For 13 crystals that contain chlorine, the maximum zone-centre phonon frequency without LO shift and density given below were calculated with PET-OMat-S+D3(BJ) using UPET.

| crystal | structure | max. phonon at Γ, no LO shift (cm⁻¹) | density (g/cm³) |
|---|---|---|---|
| BiClO | P4/nmm | 483.49 | 7.74 |
| Cd2AsCl | R3m | 214.38 | 4.75 |
| LiInNCl | R3m | 471.87 | 4.60 |
| YInTe2Cl2 | Pc | 249.50 | 4.42 |
| TiBrCl | P4/nmm | 230.70 | 4.16 |
| TaBiCl8 | P2 | 395.57 | 3.83 |
| ZnCdCl4 | P2/m | 246.31 | 3.79 |
| Ti3SnN4Cl4 | Cmm2 | 782.65 | 3.70 |
| HfSnCl8 | P2 | 378.50 | 3.50 |
| NbBiCl8 | C2/m | 372.23 | 3.42 |
| TaGaCl8 | P2 | 413.82 | 3.15 |
| AsPN2Cl4 | Cm | 1079.92 | 2.42 |
| K3Na2Cl5 | Immm | 207.65 | 2.08 |

Of all entries, AsPN2Cl4 has the highest maximum zone-centre phonon frequency without LO shift (1079.92 cm⁻¹) and K3Na2Cl5 has the lowest (207.65 cm⁻¹). The maximum zone-centre phonon frequency without LO shift does not follow the density in any clear way here. Of the crystals listed, 3 contain nitrogen. Their mean maximum zone-centre phonon frequency without LO shift is 778.15 cm⁻¹, compared with 319.21 cm⁻¹ for the others.